The table below lists the minimum optical phonon frequency and density of 9 crystals of space group Cmmm, calculated with EAM in LAMMPS 22 Jul 2025.

```
crystal    min. optical phonon at Γ (cm⁻¹)  density (g/cm³)
Fe4Co3Pd                             120.1              8.9
Co3Ni2Pd5                             89.4             10.4
Fe2Co3Pt                              67.2             11.7
AgW                                   54.2             14.2
TaW3                                  78.1             18.7
FeNi7                                124.6              8.8
Fe4Co5Ni                             −47.0              8.5
TaWMo4                               133.3             12.9
Fe2CoPt                               82.2             12.7
```

Across the table, the minimum optical phonon frequency gave no clear indication of the density. Of the crystals in the table, TaWMo4 had the highest minimum optical phonon frequency (133.3 cm⁻¹) and Fe4Co5Ni the lowest minimum optical phonon frequency (−47.0 cm⁻¹). We recorded imaginary phonon frequencies as negative numbers in the table. Any such value indicated that the structure was not stable as it stood.